The table below lists maximum gap near the Fermi level and distance to the site's neighbours for 11 tantalum-doped crystals, all calculated with PBEsol in Quantum ESPRESSO.

| crystal | crystal structure | defect | max. gap near the Fermi level (eV) | mean distance to neighbours (Å) |
|---|---|---|---|---|
| MgMoO4 | P2/c | Ta-doped, cell of 24 atoms | 2.60 | 1.923 |
| WMoO6 | Cmcm | Ta-doped, cell of 32 atoms | 0.55 | 1.936 |
| Sr2HfTiO6 | I4/m | Ta-doped, cell of 40 atoms | 2.81 | 1.987 |
| Li2ZrMoO6 | R3 | Ta-doped, cell of 40 atoms | 3.11 | 1.991 |
| LiNbO3 | R3c | Ta-doped, cell of 40 atoms | 3.51 | 1.994 |
| Zr3HfO8 | I-42m | Ta-doped, cell of 24 atoms | 3.92 | 1.998 |
| TiSnPb2O6 | P4mm | Ta-doped, cell of 40 atoms | 2.34 | 2.005 |
| HfSnO4 | Cmmm | Ta-doped, −0.8% biaxial strain in the (010) plane, cell of 24 atoms | 2.34 | 2.006 |
| HfO2 | P4_2/nmc | Ta-doped, −2% biaxial strain in the (001) plane, cell of 24 atoms | 3.92 | 2.007 |
| ZrHf2TiO8 | P-42m | Ta-doped, cell of 24 atoms | 3.38 | 2.154 |
| MoSe2 | – | Ta-doped, sheet, cell of 36 atoms | 1.48 | 2.560 |

The distance to the site's neighbours and the maximum gap near the Fermi level appear to vary independently across this table. Taking the 4 crystals that contain molybdenum on their own gives a mean maximum gap near the Fermi level of 1.94 eV, against 3.17 eV for the others.